## Crystals that contain titanium: density and mean nearest-neighbour distance

Below are density and mean nearest-neighbour distance of 9 crystals that contain titanium. None of the values is measured. They were computed in CP2K 2026.2 with PBE. The formula determines the mean atomic mass. No calculation was involved.

<table>
<tr><th>crystal</th><th>structure</th><th>density (g/cm³)</th><th>mean nearest-neighbour distance (Å)</th><th>mean atomic mass (u)</th></tr>
<tr><td>TiVC2</td><td>P4/mmm</td><td>5.360</td><td>2.110</td><td>30.71</td></tr>
<tr><td>TiGeO4</td><td>P-42_1m</td><td>4.934</td><td>1.931</td><td>30.75</td></tr>
<tr><td>TiV2MoSi8</td><td>Pmm2</td><td>4.718</td><td>2.479</td><td>39.20</td></tr>
<tr><td>ZrTi2NbSi8</td><td>Amm2</td><td>4.601</td><td>2.530</td><td>42.05</td></tr>
<tr><td>HfTi2N3</td><td>C2/m</td><td>8.445</td><td>2.133</td><td>52.71</td></tr>
<tr><td>ZrTi3Si2Ge2</td><td>Pm</td><td>5.540</td><td>2.562</td><td>54.53</td></tr>
<tr><td>Ti3PtSi4</td><td>Pm</td><td>6.248</td><td>2.485</td><td>56.38</td></tr>
<tr><td>TiNb2C</td><td>R-3m</td><td>6.660</td><td>2.398</td><td>61.42</td></tr>
<tr><td>TiInAgPd</td><td>F-43m</td><td>8.869</td><td>2.841</td><td>94.24</td></tr>
</table>

For density, TiInAgPd leads with 8.869 g/cm³. ZrTi2NbSi8 comes last with 4.601 g/cm³. The trend is positive. A higher density usually comes with a higher mean atomic mass. TiVC2 and ZrTi2NbSi8 form an exception. TiVC2 has a higher density (5.360 g/cm³ against 4.601 g/cm³). Its mean atomic mass is lower all the same (30.71 u against 42.05 u). ZrTi2NbSi8 is less dense than TiVC2. This holds despite its heavier atoms. The volume per atom of ZrTi2NbSi8 is 15.18 Å³. For TiVC2 it is 9.51 Å³. Since density is mean atomic mass divided by volume per atom, this explains the result. One more case is HfTi2N3 against Ti3PtSi4. For density, HfTi2N3 has 8.445 g/cm³ and Ti3PtSi4 has 6.248 g/cm³. For mean atomic mass, HfTi2N3 has 52.71 u and Ti3PtSi4 has 56.38 u. HfTi2N3 thus combines the higher density with the lower mean atomic mass. Ti3PtSi4 falls below HfTi2N3 in density. It does so with the heavier atoms. The explanation is volume per atom: 14.98 Å³ for Ti3PtSi4, 10.36 Å³ for HfTi2N3. Density is mean atomic mass divided by that volume. Split the table by whether the crystals contain silicon. The 4 that do average 5.277 g/cm³ in density. The rest average 6.854 g/cm³.